# Table of minimum direct gap, formation energy and effective hole mass for crystals that contain gallium

Here are the minimum direct gap, formation energy and effective hole mass of 12 crystals that contain gallium, as obtained from vdW-DF-C09 calculations with SIESTA.

| crystal | structure | minimum direct gap (eV) | formation energy (eV/atom) | hole mass (mₑ) |
|---|---|---|---|---|
| AlGaIn2O6 | P-6m2 | 1.892 | -2.27 | 1.71 |
| ScGa5N6 | Cm | 2.094 | -1.00 | 1.21 |
| YGaO3 | cubic perovskite | 3.410 | -2.82 | 0.77 |
| LuGaO3 | cubic perovskite | 3.736 | -2.66 | 0.77 |
| AlGaSe5 | I-4 | 1.711 | -0.50 | 0.52 |
| NaGaSe2 | R-3m | 0.935 | -0.82 | 0.50 |
| GaBP2 | P3m1 | 0.987 | -0.15 | 0.32 |
| AlGa4P5 | R3m | 1.690 | -0.42 | 0.22 |
| Ga2TeSe | P6_3mc | 0.350 | -0.42 | 0.14 |
| Ga7InAs3P5 | Cm | 0.882 | -0.32 | 0.14 |
| Ga6SbAsP4 | C222 | 0.712 | -0.29 | 0.13 |
| GaIn4P5 | I-4 | 0.718 | -0.21 | 0.13 |

GaBP2 has the highest formation energy in the table at -0.15 eV/atom, and YGaO3 the lowest formation energy at -2.82 eV/atom. The formation energy and the effective hole mass tend to move in opposite directions in this table.

An exception to this is GaBP2 compared with Ga2TeSe. Its formation energy is higher (-0.15 eV/atom against -0.42 eV/atom), and still its effective hole mass (0.32 mₑ) is larger than that of Ga2TeSe (0.14 mₑ). Split the table into the 3 crystals that contain oxygen and the others: the mean formation energy is -2.58 eV/atom for the first group and -0.46 eV/atom for the second.